The table below lists the net spin moment per atom, mean nearest-neighbour distance and density of 11 crystals of three elements. All values were calculated with PBEsol in VASP.

```json
[
  {"crystal": "Zn2CoAu (P4/mmm)", "net moment per atom (μB)": 0.048, "mean nearest-neighbour distance (Å)": 2.542, "density (g/cm³)": 12.098},
  {"crystal": "ZrRu2N3 (I4/mmm)", "net moment per atom (μB)": 0.197, "mean nearest-neighbour distance (Å)": 2.086, "density (g/cm³)": 8.999},
  {"crystal": "Cr3PO7 (R3m)", "net moment per atom (μB)": 0.818, "mean nearest-neighbour distance (Å)": 1.718, "density (g/cm³)": 4.003},
  {"crystal": "DyNiSb (P4_2/mmc)", "net moment per atom (μB)": 1.610, "mean nearest-neighbour distance (Å)": 2.768, "density (g/cm³)": 8.767},
  {"crystal": "TiRuO4 (Cmmm)", "net moment per atom (μB)": 0.171, "mean nearest-neighbour distance (Å)": 1.954, "density (g/cm³)": 5.641},
  {"crystal": "CoCu4Ru (R-3m)", "net moment per atom (μB)": 0.491, "mean nearest-neighbour distance (Å)": 2.356, "density (g/cm³)": 8.198},
  {"crystal": "V2CN (P-3m1)", "net moment per atom (μB)": 0.109, "mean nearest-neighbour distance (Å)": 2.067, "density (g/cm³)": 6.073},
  {"crystal": "Nd2SeO2 (P-3m1)", "net moment per atom (μB)": 1.200, "mean nearest-neighbour distance (Å)": 2.457, "density (g/cm³)": 7.205},
  {"crystal": "Fe9AuSn2 (Cmmm)", "net moment per atom (μB)": 1.744, "mean nearest-neighbour distance (Å)": 2.618, "density (g/cm³)": 9.984},
  {"crystal": "SmMn2Si2 (I4/mmm)", "net moment per atom (μB)": 1.789, "mean nearest-neighbour distance (Å)": 2.480, "density (g/cm³)": 6.714},
  {"crystal": "LiCoO2 (P4/mmm)", "net moment per atom (μB)": 0.540, "mean nearest-neighbour distance (Å)": 1.872, "density (g/cm³)": 5.233}
]
```

Of all the crystals in the table, DyNiSb has the largest mean nearest-neighbour distance, at 2.768 Å, and Cr3PO7 has the smallest mean nearest-neighbour distance, at 1.718 Å. Comparing any two crystals in the table, the one with the higher density will usually have the larger mean nearest-neighbour distance too. This is a general pattern rather than a rule without exceptions. ZrRu2N3 does not follow this pattern. Its density of 8.999 g/cm³ is higher than the 6.714 g/cm³ of SmMn2Si2, yet its mean nearest-neighbour distance, 2.086 Å, is smaller than that of SmMn2Si2 (2.480 Å).